**Density of states near the Fermi level and Fermi velocity computed for a set of crystals of two elements**

We ran LDA calculations in SIESTA on 13 crystals of two elements and collected their density of states near the Fermi level and Fermi velocity in the table below. Keep in mind that the geometries were taken from a PBE relaxation done beforehand. We list the mean atomic mass for reference only, since it comes from the formula and not from the calculations.

| crystal | DOS within 0.2 eV of the Fermi level (states/eV per atom) | mean Fermi velocity (×10⁵ m/s) | mean atomic mass (u) |
|---|---|---|---|
| Zn3Ga (Immm) | 0.3 | 13.2 | 66.5 |
| SnPb (I-4m2) | 0.6 | 11.6 | 163.0 |
| SiPb (I-4m2) | 0.5 | 11.5 | 117.6 |
| GaSn (I-4m2) | 0.5 | 11.0 | 94.2 |
| Ir2P (antifluorite) | 0.3 | 9.4 | 138.5 |
| WMo (Cmmm) | 0.5 | 7.6 | 139.9 |
| NbW (P2_1/m) | 0.6 | 6.3 | 138.4 |
| NbC (P6_3/mmc) | 0.5 | 5.8 | 52.5 |
| Cu3Ir (R-3m) | 0.6 | 4.7 | 95.7 |
| NbN (zinc blende) | 0.7 | 3.8 | 53.5 |
| RhMo2 (fluorite) | 1.2 | 3.5 | 98.3 |
| FeNi3 (Cu3Au type) | 0.8 | 2.8 | 58.0 |
| NiRu (Cmmm) | 1.9 | 2.6 | 79.9 |

Crystals with a higher density of states near the Fermi level tend to have a lower Fermi velocity, though this is a tendency and not a strict rule. Take SnPb (density of states near the Fermi level 0.6 states/eV per atom, Fermi velocity 11.6 ×10⁵ m/s) and WMo (density of states near the Fermi level 0.5 states/eV per atom, Fermi velocity 7.6 ×10⁵ m/s). The first has the higher density of states near the Fermi level, but its Fermi velocity is higher, which goes against the trend. The Fermi velocity ranges from 2.6 ×10⁵ m/s for NiRu up to 13.2 ×10⁵ m/s for Zn3Ga.